I ran BLYP calculations in SIESTA for 9 crystals of space group Cmmm that contain oxygen. The table gives their mean nearest-neighbour distance and minimum direct gap. The mean atomic mass was not calculated. It is read off from the formula of each crystal.

```
crystal,mean atomic mass (u),mean nearest-neighbour distance (Å),minimum direct gap (eV)
HfSn2Pb3O9,78.8,2.234,1.64
TiSiO4,23.3,1.863,1.06
HfSiO4,45.1,1.885,1.76
ZrSiO4,30.6,1.890,1.33
Zr2HfPb3O9,75.1,2.255,2.46
ZrHfO4,55.6,2.122,3.39
Ta2O5,63.1,1.960,2.70
Hf3SiO8,57.6,1.961,2.61
HfTi2Pb3O9,69.3,2.143,2.26
```

Crystals with a larger mean nearest-neighbour distance mostly have a higher mean atomic mass as well. It is a tendency, not a strict rule. ZrHfO4 and Ta2O5 go against this. ZrHfO4 has the larger mean nearest-neighbour distance, 2.122 Å against 1.960 Å. Yet its mean atomic mass is lower, 55.6 u against 63.1 u.

Moving one element down its group, we get TiSiO4 1.863 Å, ZrSiO4 1.890 Å, HfSiO4 1.885 Å. The mean nearest-neighbour distance neither rises nor falls throughout. The mean nearest-neighbour distance of Zr2HfPb3O9 is the largest here, 2.255 Å. The mean nearest-neighbour distance of TiSiO4 is the smallest, 1.863 Å.